Using VASP at the PBE+U level, the maximum atomic spin moment and volume per atom were obtained for 17 crystals of space group I4/mmm that contain oxygen. They are listed below. The mean atomic mass needs no calculation beyond the formula itself. Calculations of this kind do not show whether all of these crystals can be made, and some exist only on paper.

| crystal | max. spin moment of an atom (μB) | volume per atom (Å³) | mean atomic mass (u) |
|---|---|---|---|
| Ba5Mn2SbO10 | 3.79 | 16.5 | 60 |
| Ba5VNi2O10 | 1.51 | 16.1 | 56 |
| Ba3Co2O6 | 2.85 | 15.8 | 57 |
| Ba3Cr2O5F2 | 2.86 | 15.1 | 53 |
| Ba3Mn2O7 | 3.49 | 14.3 | 53 |
| Ba2NbMnO6 | 3.81 | 13.9 | 52 |
| Ba2LaMn2O7 | 3.58 | 13.9 | 53 |
| BaLa2Fe2O7 | 4.18 | 13.7 | 53 |
| SrGdMn2O5 | 6.82 | 13.5 | 48 |
| Sr3Ni2O5F2 | 1.47 | 13.5 | 42 |
| BaLa2Ni2O7 | 1.48 | 13.2 | 54 |
| Ba4Cr3MoO12 | 2.85 | 13.1 | 50 |
| Sr2NbVO6 | 1.78 | 13.1 | 42 |
| Sr4TiV2O10 | 0.98 | 12.9 | 39 |
| Ca2VMnO6 | 3.71 | 11.4 | 28 |
| Ca2MgMn2O7 | 2.91 | 11.2 | 27 |
| LiNi6O6F | 1.75 | 9.3 | 34 |

- On the whole, the volume per atom is larger where the mean atomic mass is higher.
- The tendency does not hold for BaLa2Ni2O7 and Ba2NbMnO6. Although BaLa2Ni2O7 has the higher mean atomic mass of the two (54 u, 52 u), its volume per atom of 13.2 Å³ is smaller than the 13.9 Å³ of Ba2NbMnO6.
- The volume per atom ranges from 9.3 Å³ for LiNi6O6F to 16.5 Å³ for Ba5Mn2SbO10.